For this part of the report, 11 crystals of space group Pm were calculated with LDA in VASP 6.6.1, and their volume per atom and formation energy are given in the table.

| crystal | volume per atom (Å³) | formation energy (eV/atom) |
|---|---|---|
| NiPdPt2Ge4 | 15.168 | −0.48 |
| HfCo3Si4 | 11.967 | −0.60 |
| Li2TeH2O | 12.380 | −1.07 |
| HfSnSe2S2 | 22.941 | −0.91 |
| NiPt2IrSi4 | 13.830 | −0.71 |
| Mg2Sc2AlGaO8 | 10.700 | −3.30 |
| Ta2VPO10 | 10.558 | −2.69 |
| SiGeSn2 | 27.249 | 0.11 |
| Cu3Ag3Sn2 | 15.552 | 0.03 |
| Si5GeSn2 | 23.202 | 0.13 |
| TiPdPt2Si4 | 14.741 | −0.65 |

The formation energy ranged from −3.30 eV/atom for Mg2Sc2AlGaO8 to 0.13 eV/atom for Si5GeSn2. Crystals with a larger volume per atom tended to have a higher formation energy as well. This did not hold for HfSnSe2S2 and HfCo3Si4. The volume per atom of HfSnSe2S2 was larger, 22.941 Å³ against 11.967 Å³, yet its formation energy was lower, −0.91 eV/atom against −0.60 eV/atom. The 3 crystals that contain oxygen had a mean formation energy of −2.35 eV/atom, while the mean for the remaining crystals was −0.39 eV/atom.